Point defects in crystals that contain ruthenium compared by change in volume per atom and density of states near the Fermi level

The table lists change in volume per atom and density of states near the Fermi level for 6 point defects in crystals that contain ruthenium, calculated at the PBEsol level with the unnamed code.

| crystal | crystal structure | defect | change in volume (%) | DOS within 0.4 eV of the Fermi level (states/eV per atom) |
|---|---|---|---|---|
| RuSi | CsCl type | Mn-doped, cell of 32 atoms | -1.0 | 0.2 |
| TiVRuC | P-3m1 | 12.5% Ir | 0.1 | 0.7 |
| TiAl5Ru6 | Cmmm | Cd-doped, cell of 36 atoms | 1.2 | 0.8 |
| Ru | hcp | 4.17% Au | 1.0 | 0.9 |
| ThRu2 | I4_1/amd | Pt-doped, +1% biaxial strain in the (001) plane, cell of 24 atoms | 0.3 | 1.1 |
| VRu | CsCl type | Mn-doped, cell of 32 atoms | 0.0 | 1.4 |

The change in volume per atom appears unrelated to the density of states near the Fermi level within this set. Extremes of change in volume per atom: Cd-doped TiAl5Ru6 at 1.2 % and Mn-doped RuSi at -1.0 %.